I calculated the outward shift of the neighbours, defect formation energy and maximum shift of a host atom of 7 point defects in crystals that contain nitrogen with PET-OMat-S. The program used was UPET 0.3.1. The results are collected in the table.

| crystal | crystal structure | defect | mean outward shift of neighbours (Å) | defect formation energy (eV) | max. shift of a host atom (Å) |
|---|---|---|---|---|---|
| HfTi2N3 | I4/mmm | N vacancy (next to 1 Hf and 5 Ti), cell of 29 atoms | 0.092 | 3.086 | 0.106 |
| ScInN2 | R-3m | N vacancy, +1.6% biaxial strain in the (0001) plane, cell of 27 atoms | 0.016 | 2.259 | 0.147 |
| GaN | zinc blende | Ga vacancy, cell of 31 atoms | 0.212 | 6.201 | 0.212 |
| Al2PN | P3m1 | N vacancy, cell of 35 atoms | 0.131 | 3.315 | 0.331 |
| Ti4Al2CN | P-3m1 | C vacancy, cell of 31 atoms | 0.050 | 2.887 | 0.050 |
| Al3Ga2InN6 | Cm | N vacancy (site 1 of 6), cell of 23 atoms | -0.039 | 3.163 | 0.085 |
| ZrNb2CN2 | I4/mmm | Zr vacancy, cell of 29 atoms | -0.015 | 4.084 | 0.105 |

The columns for outward shift of the neighbours and maximum shift of a host atom show a trend. The maximum shift of a host atom mostly increases as the outward shift of the neighbours increases. The trend does not hold for the C vacancy in Ti4Al2CN and the Zr vacancy in ZrNb2CN2. The C vacancy in Ti4Al2CN has an outward shift of the neighbours of 0.050 Å, while the Zr vacancy in ZrNb2CN2 has -0.015 Å. However, the C vacancy in Ti4Al2CN has a maximum shift of a host atom of 0.050 Å, which is smaller than the 0.105 Å of the Zr vacancy in ZrNb2CN2. The N vacancy in Al2PN has a maximum shift of a host atom of 0.331 Å. This is the largest maximum shift of a host atom in the table. The C vacancy in Ti4Al2CN has the smallest maximum shift of a host atom, at 0.050 Å.